Table of ionisation energy, electron affinity and band gap, films with (010) faces

For 12 films with (010) faces, the ionisation energy, electron affinity and band gap were calculated with optB86b-vdW using VASP. The results are collected in the following table. The structures used here are those obtained from a relaxation with r2SCAN.

```
crystal	crystal structure	film	ionisation energy (eV)	electron affinity (eV)	band gap (eV)
Ge2SiN4(010)	P2_1/m	4.5 Å	6.145	5.6	0.56
Si2GeSnC2(010)	Cm	6.9 Å	4.884	4.7	0.23
HgP4(010)	P2_1/c	15.6 Å	5.095	4.6	0.51
In3SbAsP(010)	Cm	6.6 Å	5.012	4.6	0.45
PbTe(010)	NiAs type	15.5 Å	4.855	4.4	0.43
Cd3SeS2(010)	Imm2	6.3 Å	5.786	4.3	1.44
TaInO4(010)	P2/c	11.6 Å	7.163	4.1	3.11
Sn2Pb3S5(010)	C2/m	11.7 Å	4.503	3.3	1.20
K4HfCS6(010)	Imm2	11.3 Å	4.998	3.2	1.85
Na3PN2O6(010)	Imm2	15.7 Å	5.454	3.1	2.36
KClO3(010)	P2_1/m	11.2 Å	6.888	1.8	5.14
CsO(010)	Immm	12.7 Å	2.421	1.7	0.73
```

There is a general tendency for the electron affinity to be smaller in crystals whose band gap is larger. Comparing TaInO4(010) with CsO(010) gives a counterexample. The band gap is larger for TaInO4(010) (3.11 eV against 0.73 eV), while the electron affinity is larger (4.1 eV against 1.7 eV). Likewise, Ge2SiN4(010) does not follow the tendency when set beside PbTe(010). Its band gap is larger (0.56 eV against 0.43 eV for PbTe(010)), and yet its electron affinity (5.6 eV) is larger than that of PbTe(010) (4.4 eV).